## Data set of effective hole mass and maximum zone-centre phonon frequency without LO shift for crystals that contain tantalum

The effective hole mass and maximum zone-centre phonon frequency without LO shift given here for 9 crystals that contain tantalum were obtained by calculation, using PBE as implemented in CP2K.

```
crystal	structure	hole mass (mₑ)	max. phonon at Γ, no LO shift (cm⁻¹)
YTaO4	I4_1/amd	5.1	902
Li2TaNbO6	P4/mmm	1.7	886
TaSbO5	Amm2	2.2	845
Ta2O5	Cmmm	2.1	830
Ba2ScTaO6	Pmm2	1.6	720
YTaO4	I-4m2	2.8	696
LuTaO4	P-4m2	1.5	649
TaNbN2	Imm2	0.2	581
TaFeSb	half-Heusler	1.0	266
```

The maximum zone-centre phonon frequency without LO shift ranges from 266 cm⁻¹ for TaFeSb to 902 cm⁻¹ for YTaO4 (I4_1/amd). Looking at the maximum zone-centre phonon frequency without LO shift and the effective hole mass side by side, the two tend to rise together. Li2TaNbO6 and YTaO4 (I-4m2) go against this tendency. The maximum zone-centre phonon frequency without LO shift of Li2TaNbO6 (886 cm⁻¹) is higher than that of YTaO4 (I-4m2) (696 cm⁻¹), yet its effective hole mass (1.7 mₑ) is smaller than the effective hole mass of YTaO4 (I-4m2) (2.8 mₑ).